Crystals of space group Pm: mean nearest-neighbour distance, transverse speed of sound, density and Poisson's ratio

The mean nearest-neighbour distance, transverse speed of sound, density and Poisson's ratio in this table were calculated for 14 crystals of space group Pm with MACE-MPA-0. The calculations were run in MACE 0.3.16.

| crystal | mean nearest-neighbour distance (Å) | transverse speed of sound (km/s) | density (g/cm³) | Poisson's ratio |
|---|---|---|---|---|
| MgCdO2 | 2.044 | 2.47 | 4.820 | 0.3583 |
| HfTiMo2N2 | 2.094 | 2.96 | 9.705 | 0.3352 |
| MgZnBi4O12 | 2.118 | 2.51 | 7.326 | 0.2611 |
| Sc2AlGa3N6 | 2.124 | 4.23 | 5.562 | 0.2912 |
| Co2NiPdSi3Ge | 2.304 | 3.18 | 7.096 | 0.3125 |
| ZrTiV2Co4Si4 | 2.374 | 3.70 | 6.231 | 0.3042 |
| CoNi2IrGe4 | 2.385 | 2.48 | 9.622 | 0.3142 |
| NiPtIr2Si4 | 2.393 | 2.83 | 11.007 | 0.2951 |
| Ni2PdPtGe4 | 2.421 | 2.18 | 9.648 | 0.3364 |
| NiPt5SiGe2 | 2.431 | 1.50 | 14.920 | 0.4107 |
| AlGaSbP | 2.449 | 2.80 | 4.173 | 0.2873 |
| PdPtSiGe | 2.483 | 2.21 | 10.583 | 0.3400 |
| AlCd2Cu | 2.640 | 1.54 | 7.035 | 0.3678 |
| HfCdFe2Re2 | 2.653 | 2.16 | 13.706 | 0.3346 |

- Where the transverse speed of sound is higher, the Poisson's ratio is mostly lower.
- Co2NiPdSi3Ge goes against this trend. Its transverse speed of sound is higher than that of MgZnBi4O12, 3.18 km/s against 2.51 km/s. Yet its Poisson's ratio is higher, 0.3125 against 0.2611.
- At 0.4107, the Poisson's ratio of NiPt5SiGe2 is the highest listed here. The lowest value, 0.2611, is that of MgZnBi4O12.

Some of the crystals here exist only on paper, and calculations of this kind cannot show whether all of them can be made.